## Crystals that contain phosphorus, with calculated transverse speed of sound, bulk modulus, Poisson's ratio and volume per atom

For 14 crystals that contain phosphorus, the transverse speed of sound, bulk modulus, Poisson's ratio and volume per atom were calculated with PBE in the unnamed plane-wave code and collected in the table below. Slightly too low densities were expected, since PBE usually gives volumes slightly larger than measured ones.

```
crystal        structure  transverse speed of sound (km/s)  bulk modulus (GPa)  Poisson's ratio  volume per atom (Å³)
Sc2AsPO8           I-4m2                              4.20               142.3             0.29                  11.4
Cd2P2O7             C2/m                              2.86               103.4             0.34                  13.0
NbCrW2P2            P4mm                              3.36               185.2             0.23                  14.6
CaMgTi2P4         P4/mmm                              3.93                89.9             0.26                  18.0
Al2AsP             P-4m2                              3.80                74.7             0.26                  22.1
GaInP2                Cm                              3.01                67.0             0.25                  23.5
Ga3InAs2P2          Fmm2                              2.91                64.1             0.24                  23.6
Sn4As3P            Pm-3m                              2.33                65.9             0.28                  23.9
Ga2SbP             P-4m2                              2.72                55.9             0.24                  25.1
AlIn3As2P2           R3m                              2.60                57.9             0.27                  26.4
Cd2Sn2AsP3            C2                              2.36                54.2             0.29                  26.9
Al2In4SbAs3P2         P1                              2.50                55.0             0.27                  27.3
In2AsP             P-4m2                              2.35                53.6             0.28                  28.0
In6Sb2AsP3          P31m                              2.17                47.5             0.28                  30.1
```

Of the crystals listed, In6Sb2AsP3 had the largest volume per atom, 30.1 Å³, and Sc2AsPO8 had the smallest volume per atom, 11.4 Å³. The crystals with the higher bulk modulus generally had the smaller volume per atom. An exception was NbCrW2P2: its bulk modulus of 185.2 GPa was higher than the 142.3 GPa of Sc2AsPO8, yet its volume per atom, 14.6 Å³, was larger than that of Sc2AsPO8, 11.4 Å³. The 6 crystals that contain indium had a mean volume per atom of 26.5 Å³, the others a mean of 19.4 Å³.